Using LAMMPS with EAM, I calculated the surface energy and mean nearest-neighbour distance of 17 films with (001) faces, as listed below.

```
crystal,crystal structure,film,surface energy (J/m²),mean nearest-neighbour distance (Å)
Co(001),Fd-3m,4.3 Å,3.218,2.38
Fe3Ni2(001),C2/m,5.5 Å,1.967,2.44
Fe3Co2(001),I4/mmm,14.1 Å,1.814,2.45
FeCoNi(001),P2/m,18.4 Å,1.579,2.49
Co3Ni2Pt(001),I4_1/amd,15.8 Å,2.038,2.51
Cu(001),fcc,16.3 Å,1.288,2.55
FeMo2(001),Fmmm,12.9 Å,2.413,2.57
WMo(001),Pmmm,4.4 Å,2.380,2.68
Au(001),I4/mmm,10.1 Å,1.621,2.72
W2Mo(001),Fmmm,13.4 Å,2.679,2.72
TiMo2(001),Fmmm,19.7 Å,2.294,2.73
AgW2(001),Fmmm,13.9 Å,3.074,2.75
Nb(001),bcc,11.4 Å,2.362,2.79
Ta6Mo(001),C2/m,21.7 Å,2.427,2.80
AlAg8(001),I4/mmm,4.1 Å,1.015,2.81
Ta(001),bcc,14.8 Å,2.279,2.84
Zr(001),fcc,4.5 Å,1.377,3.21
```

The lowest surface energy belonged to AlAg8(001) (1.015 J/m²) and the highest surface energy to Co(001) (3.218 J/m²). There was no clear trend between the mean nearest-neighbour distance and the surface energy in this set. With almost equal mean nearest-neighbour distance, 2.72 Å for Au(001) and 2.75 Å for AgW2(001), the two still differed clearly in surface energy, 1.621 J/m² against 3.074 J/m².